We worked through 14 oxygen-doped crystals that contain nitrogen in VASP, computing the change in volume per atom, substitution energy and density of states near the Fermi level of each with PBEsol, and the results went into the table below.

```
crystal    crystal structure                     defect  change in volume (%)  substitution energy (eV)  DOS within 0.4 eV of the Fermi level (states/eV per atom)
Ti4CN                  I-4m2  O-doped, cell of 30 atoms                  -0.1                    -1.667                                                        0.6
Hf2CN                   R-3m  O-doped, cell of 28 atoms                  -0.5                    -3.175                                                        0.2
Ti2MoCN2               P-6m2  O-doped, cell of 24 atoms                   0.2                    -1.162                                                        0.6
ZrTiN                 Pmn2_1  O-doped, cell of 24 atoms                  -0.1                    -1.527                                                        0.5
TaMoN2                  P3m1  O-doped, cell of 32 atoms                   0.4                    -0.444                                                        0.3
Ta4W2CN5                  Pm  O-doped, cell of 24 atoms                   0.4                    -0.636                                                        0.3
Ti2CrCN2               P-3m1  O-doped, cell of 24 atoms                  -0.6                    -3.666                                                        0.4
HfWN2                  P-6m2  O-doped, cell of 36 atoms                   0.3                    -0.362                                                        0.4
HfNbN2                 P-6m2  O-doped, cell of 36 atoms                   0.1                    -1.003                                                        0.3
Nb2N                   P-31m  O-doped, cell of 27 atoms                   0.1                    -0.562                                                        0.5
Hf3AlN                  Cmcm  O-doped, cell of 30 atoms                  -0.2                    -1.247                                                        0.5
AlGa2AsN2               P3m1  O-doped, cell of 24 atoms                   1.5                    -1.254                                                        0.2
TiN                NiAs type  O-doped, cell of 36 atoms                   0.1                    -1.883                                                        0.4
HfTi3N4                 R-3m  O-doped, cell of 32 atoms                   0.1                    -1.339                                                        0.4
```

As a tendency rather than a strict rule, the crystals with the larger changes in volume per atom also had the higher substitution energies. One exception was O-doped AlGa2AsN2 against O-doped Nb2N. O-doped AlGa2AsN2 had the larger change in volume per atom (1.5 % against 0.1 %), yet its substitution energy was lower, -1.254 eV against -0.562 eV. The 5 crystals that contain carbon had a mean substitution energy of -2.061 eV, compared with -1.069 eV for the others. O-doped HfWN2 stood out with the highest substitution energy of the set, -0.362 eV, and O-doped Ti2CrCN2 with the lowest substitution energy, -3.666 eV.

The defects were neutral, and their energies were for atoms exchanged with the pure elements.